**Elemental crystals: minimum direct gap and volume per atom**

Listed below are 7 elemental crystals with their minimum direct gap and volume per atom, all calculated in VASP with PW91.

| crystal | minimum direct gap (eV) | volume per atom (Å³) |
|---|---|---|
| Ge (P4_32_12) | 0.25 | 21.759 |
| Si (I4/mmm) | 0.45 | 21.587 |
| Si (P6_3/mmc) | 1.01 | 20.431 |
| Si (diamond) | 2.58 | 20.445 |
| C (R-3) | 4.71 | 5.671 |
| C (P6_3/mmc) | 4.99 | 5.715 |
| C (diamond) | 5.60 | 5.706 |

- The largest volume per atom is found for Ge and the smallest for C (R-3), with 21.759 Å³ and 5.671 Å³.
- A larger minimum direct gap mostly goes with a smaller volume per atom.
- One exception is Si (diamond). It has a larger minimum direct gap than Si (P6_3/mmc), 2.58 eV against 1.01 eV, but a larger volume per atom, 20.445 Å³ against 20.431 Å³.